Point defects in crystals that contain germanium: defect formation energy, outward shift of the neighbours and maximum shift of a host atom

For this report, 17 point defects in crystals that contain germanium were studied. Their defect formation energy, outward shift of the neighbours and maximum shift of a host atom, as calculated with PET-MAD-S 1.6 in UPET, are shown in the table.

```
crystal    crystal structure                                                                  defect  defect formation energy (eV)  mean outward shift of neighbours (Å)  max. shift of a host atom (Å)
Si2Ge7Sn                 R3m             Ge-on-Si antisite (next to 3 Ge and 1 Sn), cell of 40 atoms                         -0.13                                 0.042                            0.1
Si2Ge2SnC               P3m1                      Si-on-Ge antisite (next to 4 Si), cell of 24 atoms                         -0.03                                -0.028                            0.0
Si2GeC                Pmn2_1                                      Si-on-C antisite, cell of 32 atoms                          0.25                                 0.290                            0.3
WMoSi2Ge2                 Cm               Si vacancy (next to 5 Ge, 3 Mo and 2 W), cell of 35 atoms                          1.34                                -0.026                            0.2
GeSb2Te4                   –                      Te vacancy (next to 6 Sb), sheet, cell of 27 atoms                          1.57                                -0.189                            0.4
Ge2Sb2Se5                  –             Se vacancy (next to 3 Ge and 3 Sb), sheet, cell of 35 atoms                          1.78                                -0.032                            0.4
GeP                        –                        P vacancy (site 3 of 3), sheet, cell of 35 atoms                          1.94                                -0.196                            0.3
Ge7C                   P-3m1                              Ge vacancy (site 5 of 7), cell of 47 atoms                          1.96                                -0.415                            0.5
Si2Ge5C                 P3m1                              Ge vacancy (site 2 of 5), cell of 31 atoms                          2.06                                -0.352                            0.4
Zr5TaGe4                P4/m                              Zr vacancy (4-fold site), cell of 29 atoms                          2.48                                -0.007                            0.1
Si2Ge                   P3m1                             Ge vacancy (next to 4 Ge), cell of 47 atoms                          2.69                                -0.298                            0.3
Si3Ge5                 P-43m                                            Si vacancy, cell of 31 atoms                          2.81                                -0.298                            0.4
SiGe7                   P3m1                              Ge vacancy (site 5 of 7), cell of 31 atoms                          2.82                                -0.300                            0.3
SiGe                    Ama2                    Ge vacancy (next to 3 Ge and 1 Si), cell of 31 atoms                          3.06                                -0.358                            0.5
Si3Ge                   P3m1  Ge vacancy, −1.5% biaxial strain in the (0001) plane, cell of 35 atoms                          3.88                                -0.303                            0.4
LaIrGe3                 I4mm                                            La vacancy, cell of 24 atoms                          4.19                                -0.036                            0.1
W3Si5Ge                 Fmm2              Ge-on-W antisite (next to 3 Ge and 7 Si), cell of 27 atoms                          4.56                                 0.050                            0.1
```

The maximum shift of a host atom and the outward shift of the neighbours tend to move in opposite directions, so a larger maximum shift of a host atom usually comes with a smaller outward shift of the neighbours. The Si-on-C antisite in Si2GeC and the Si-on-Ge antisite in Si2Ge2SnC go against this tendency. The Si-on-C antisite in Si2GeC has the larger maximum shift of a host atom of the two (0.3 Å against 0.0 Å), but its outward shift of the neighbours (0.290 Å) is larger than that of the Si-on-Ge antisite in Si2Ge2SnC (-0.028 Å).